### Crystals of two elements: volume per atom, density and density of states near the Fermi level

Here are volume per atom, density and density of states near the Fermi level for 10 crystals of two elements. None of these are measured. They were calculated with PBEsol+SOC in VASP 6.6.1. The mean atomic mass is not a calculated result. It follows from the formula.

```
crystal              volume per atom (Å³)  density (g/cm³)  DOS within 0.2 eV of the Fermi level (states/eV per atom)  mean atomic mass (u)
TlBi2 (P6/mmm)                     31.041            11.10                                                      0.471                 207.4
ZnBi2 (P6/mmm)                     28.132             9.51                                                      0.574                 161.1
CdTe (rock salt)                   27.118             7.35                                                      0.461                 120.0
TaN (WC type)                      10.664            15.18                                                      0.026                  97.5
CdSe (rock salt)                   22.418             7.09                                                      0.315                  95.7
HfC (rock salt)                    12.197            12.97                                                      0.134                  95.3
GaPd (CsCl type)                   14.396            10.16                                                      0.332                  88.1
LaAl2 (cubic Laves)                21.806             4.90                                                      0.638                  64.3
YAl2 (cubic Laves)                 19.827             3.99                                                      0.600                  47.6
TiH2 (fluorite)                     6.982             3.95                                                      0.563                  16.6
```

Volume per atom and mean atomic mass tend to go together. Where the volume per atom is larger, the mean atomic mass is usually higher too. The tendency does not hold for LaAl2 and TaN. The volume per atom is 21.806 Å³ for LaAl2 and 10.664 Å³ for TaN. The mean atomic mass is 64.3 u for LaAl2 and 97.5 u for TaN, so lower for LaAl2. The volume per atom ranges from 6.982 Å³ for TiH2 to 31.041 Å³ for TlBi2.